This table covers 8 crystals of the NiAs type. The formation energy, shear modulus and lattice parameter a shown for each were computed with PET-MAD-S 1.6, and the runs were done in UPET.

```
crystal  formation energy (eV/atom)  shear modulus (GPa)  a (Å)
TaC                         -0.3678               186.46  3.136
LuS                         -2.0131                59.74  3.672
ZrC                         -0.8515               107.15  3.360
HfC                         -0.5704               115.39  3.255
SiC                          0.5450               191.47  2.843
AlP                         -0.4358                42.96  3.596
YN                          -1.6418                89.21  3.403
LaBi                        -1.1453                17.05  4.570
```

The lattice parameter a and the shear modulus tend to move in opposite directions, so a larger lattice parameter a usually comes with a lower shear modulus. The trend does not hold for LuS and AlP. With 3.672 Å against 3.596 Å, LuS has the larger lattice parameter a, and still its shear modulus, at 59.74 GPa, is higher than that of AlP, at 42.96 GPa. Taking only the 4 crystals that contain carbon, the mean shear modulus is 150.12 GPa. The remaining crystals average 52.24 GPa.